Below you'll find the maximum atomic spin moment and density of states near the Fermi level of 6 films that contain titanium. Everything was calculated in FLEUR at the LDA level. For the structures, we started from ones relaxed with PBEsol.

| crystal | crystal structure | film | max. spin moment of an atom (μB) | DOS within 0.2 eV of the Fermi level (states/eV per atom) |
|---|---|---|---|---|
| Zr3Ti(10-10) | – | 11 Å, Ti at the surface | 0.00 | 1.74 |
| HfTi6Al(0001) | – | 9 Å, Al at the surface | 0.09 | 1.63 |
| Ti7Te2S5(11-20) | – | 11 Å, Te at the surface | 0.26 | 0.81 |
| Ti2ZnAg(110) | P4/mmm | 8.0 Å | 0.56 | 1.46 |
| TiFeRu2(110) | – | 9 Å, Fe at the surface | 2.86 | 0.88 |
| TiMnCo2(110) | – | 8 Å, Mn at the surface | 3.34 | 0.76 |

- Density of states near the Fermi level and maximum atomic spin moment mostly pull in opposite directions in this table.
- One exception is Ti2ZnAg(110) against Ti7Te2S5(11-20): Ti2ZnAg(110) has the higher density of states near the Fermi level (1.46 states/eV per atom versus 0.81 states/eV per atom), but its maximum atomic spin moment is larger, 0.56 μB versus 0.26 μB.
- The highest density of states near the Fermi level in the table belongs to Zr3Ti(10-10), at 1.74 states/eV per atom, and the lowest to TiMnCo2(110), at 0.76 states/eV per atom.